Below you'll find lattice parameter a, lattice parameter b and band gap for 13 crystals of space group Cmmm that contain fluorine. These are calculated values. I used SIESTA 5.4.2 with PBE.

```
crystal,a (Å),b (Å),band gap (eV)
Li2YTe2F,8.03,9.3059,0.489
Rb2YTe2F,8.84,9.1989,0.765
Na2YTe2F,8.38,9.1841,0.866
YAg2Te2F,8.08,9.1799,0.000
K2YTe2F,8.73,9.1575,0.903
AlCuF4,6.86,7.6728,0.709
GaCuF4,6.82,7.4329,0.000
MgCdF4,7.00,7.0222,4.090
MgFeF4,6.78,6.8823,0.000
LiFeF4,6.47,6.8416,0.807
MgPdF4,6.73,6.7735,0.000
MgCrF4,6.65,6.7026,0.000
MgNiF4,6.61,6.6512,1.356
```

LiFeF4 has the smallest lattice parameter a here, 6.47 Å. At the other end is Rb2YTe2F, with 8.84 Å. Lattice parameter b and lattice parameter a tend to go together. Where the lattice parameter b is larger, the lattice parameter a is usually larger too. Li2YTe2F and K2YTe2F go against this. Li2YTe2F has the larger lattice parameter b of the two (9.3059 Å against 9.1575 Å), but its lattice parameter a is smaller: 8.03 Å against 8.73 Å. Likewise for LiFeF4 and MgCrF4. For LiFeF4 the lattice parameter b is 6.8416 Å, for MgCrF4 it is 6.7026 Å. So LiFeF4 has the larger lattice parameter b. But the lattice parameter a of LiFeF4 (6.47 Å) is smaller than that of MgCrF4 (6.65 Å). The 5 crystals that contain tellurium have a mean lattice parameter a of 8.41 Å. The others average 6.74 Å. The series Li2YTe2F 8.03 Å, Na2YTe2F 8.38 Å, K2YTe2F 8.73 Å, Rb2YTe2F 8.84 Å changes just one element, down a group. The lattice parameter a goes up each time.